For 8 crystals of space group Cmmm, the table gives densities. The values come from r2SCAN calculations run in the unnamed plane-wave code. The column of mean atomic mass is taken from the formulas alone.

```
crystal      density (g/cm³)  mean atomic mass (u)
CoIr2Sn3              11.765                   133
TaIrO4                10.720                    73
Li2CdCo6Si3            6.931                    47
ZrHfSi2O8              6.149                    38
ZrTi2NbB8              5.535                    31
Zr2TiSiO8              4.896                    32
InSbS4                 4.251                    61
CrMoO6                 3.690                    30
```

Of all entries, CoIr2Sn3 has the highest density (11.765 g/cm³) and CrMoO6 the lowest (3.690 g/cm³). Crystals with a higher mean atomic mass mostly have a higher density as well. Compare InSbS4 with ZrHfSi2O8. InSbS4 has the higher mean atomic mass, 61 u against 38 u, and still its density of 4.251 g/cm³ is lower than the 6.149 g/cm³ of ZrHfSi2O8. The lower density of InSbS4 comes entirely from the space its atoms occupy. Its volume per atom is 23.8 Å³, compared with 10.2 Å³ for ZrHfSi2O8, and this more than offsets its heavier atoms.